For 6 crystals that contain oxygen, the band gap, static permittivity and minimum optical phonon frequency were calculated with RPBE using the unnamed code, and the results are given below.

```
crystal,structure,band gap (eV),static relative permittivity,min. optical phonon at Γ (cm⁻¹)
ZrO2,Pca2_1,3.90,32,111.25
ZrO2,P4_2/mnm,3.55,51,108.89
CaSO4,F-43m,4.76,4,-37.72
LiAlO2,R-3m,5.97,14,218.67
BaTiO3,R3m,2.86,27,136.61
ZrO2,I4_1/amd,3.89,19,130.95
```

A larger band gap generally went together with a lower static permittivity. Against this tendency, the static permittivity of ZrO2 (Pca2_1) (32) was higher than that of BaTiO3 (27), even though its band gap was larger (3.90 eV against 2.86 eV). The largest band gap was found for LiAlO2, at 5.97 eV. The smallest band gap belonged to BaTiO3, at 2.86 eV. Calculated band gaps at the RPBE level are usually smaller than those measured. The table gave phonon frequencies as computed, with imaginary frequencies written as negative values. Any negative entry therefore meant that the structure, as set up, was not stable.